**Maximum atomic spin moment and maximum gap near the Fermi level of point defects in crystals that contain silicon**

So we have 11 point defects in crystals that contain silicon. For each, the table shows the maximum atomic spin moment and maximum gap near the Fermi level, calculated with WC. The code was SIESTA 5.4.2. The structures weren't relaxed with the same method. That was done beforehand with r2SCAN.

```
crystal	crystal structure	defect	max. spin moment of an atom (μB)	max. gap near the Fermi level (eV)
Mg2Si	antifluorite	Si vacancy, cell of 47 atoms	0.0	0.381
MgSiO3	R-3	Ga-doped, cell of 40 atoms	0.1	5.538
In2Si2O7	C2/m	Hg-doped, cell of 33 atoms	0.2	2.308
Si3SnO8	Immm	Bi-doped, cell of 48 atoms	0.2	1.665
Mg2SiO4	P-3m1	Bi-doped, cell of 42 atoms	0.3	2.904
SnSiO4	Cmmm	Si vacancy, cell of 23 atoms	0.6	2.074
In2SiGeO7	Cm	P-doped, cell of 33 atoms	0.6	0.693
Cs2SiF6	Fm-3m	Cu interstitial, cell of 37 atoms	0.6	2.309
Zr3SiO8	Cmmm	Zr vacancy (site 1 of 2), cell of 23 atoms	0.8	1.919
Si3Ge3N8	P-6	Si vacancy, cell of 27 atoms	0.9	2.287
SiC	wurtzite	V-doped, cell of 36 atoms	0.9	1.188
```

What about the maximum atomic spin moment and the maximum gap near the Fermi level? In this table I don't see a clear link between them. For the maximum gap near the Fermi level, the two ends are Ga-doped MgSiO3 at 5.538 eV and the Si vacancy in Mg2Si at 0.381 eV.